The 8 crystals that contain lanthanum in the table below were calculated with PBE in VASP 6.6.1, and for each we give the maximum zone-centre phonon frequency without LO shift, volume per atom and minimum optical phonon frequency.

| crystal | structure | max. phonon at Γ, no LO shift (cm⁻¹) | volume per atom (Å³) | min. optical phonon at Γ (cm⁻¹) |
|---|---|---|---|---|
| LaYAlGaO6 | R3 | 690 | 11.4 | 104 |
| LaScO3 | I4/mcm | 718 | 13.4 | -165 |
| La2LuScO6 | P4/mmm | 742 | 14.3 | -207 |
| Ba2LaSbO6 | R-3 | 680 | 16.5 | 35 |
| La3C2I | P-3m1 | 440 | 25.4 | -164 |
| LaSn3 | Cu3Au type | 136 | 28.0 | 52 |
| NaLaAsI | P4/mmm | 175 | 31.6 | 21 |
| La3Tl | Cu3Au type | 98 | 32.8 | 27 |

As a rule, though not a strict one, the volume per atom decreases as the maximum zone-centre phonon frequency without LO shift increases. One departure concerns La2LuScO6 and LaYAlGaO6. With 742 cm⁻¹, La2LuScO6 has a higher maximum zone-centre phonon frequency without LO shift than LaYAlGaO6 with 690 cm⁻¹, but its volume per atom is larger: 14.3 Å³ compared with 11.4 Å³.

As usual for PBE, the calculated volumes are slightly larger than measured, and the densities correspondingly slightly lower. In the table of phonon frequencies, a negative value stands for an imaginary mode. Where such a value appears, the structure is not stable as given. The calculations do not establish that every crystal in this set can be made. Some exist only on paper.